**Mean nearest-neighbour distance and shear modulus for a set of crystals of space group Cmmm that contain oxygen**

Here you find 11 crystals of space group Cmmm that contain oxygen with their mean nearest-neighbour distance and shear modulus, all calculated with r2SCAN using the unnamed plane-wave code.

```
crystal    mean nearest-neighbour distance (Å)  shear modulus (GPa)
Si2GeSnO8                               1.8188               158.57
HfSi2SnO8                               1.8374               140.87
SnSiO4                                  1.8329               140.63
Zr2TiSiO8                               1.8856               119.60
BaSrHf2O6                               2.2183               103.82
HfSnO4                                  2.0702               103.39
LuWO4                                   1.9904                84.21
TaIrO4                                  1.9966                59.61
LaWO4                                   2.0253                51.50
Bi4TeSeO4                               2.5374                32.15
ZnCdO2                                  2.0176                20.19
```

The mean nearest-neighbour distance ranges from 1.8188 Å for Si2GeSnO8 up to 2.5374 Å for Bi4TeSeO4. On the whole, mean nearest-neighbour distance falls as shear modulus rises in this table, though not in every case. Among the exceptions I count BaSrHf2O6 and TaIrO4. Here the crystal with the higher shear modulus, BaSrHf2O6 (103.82 GPa against 59.61 GPa), has the larger mean nearest-neighbour distance (2.2183 Å against 1.9966 Å).

These results do not show that every crystal here can be made, and a few exist only on paper.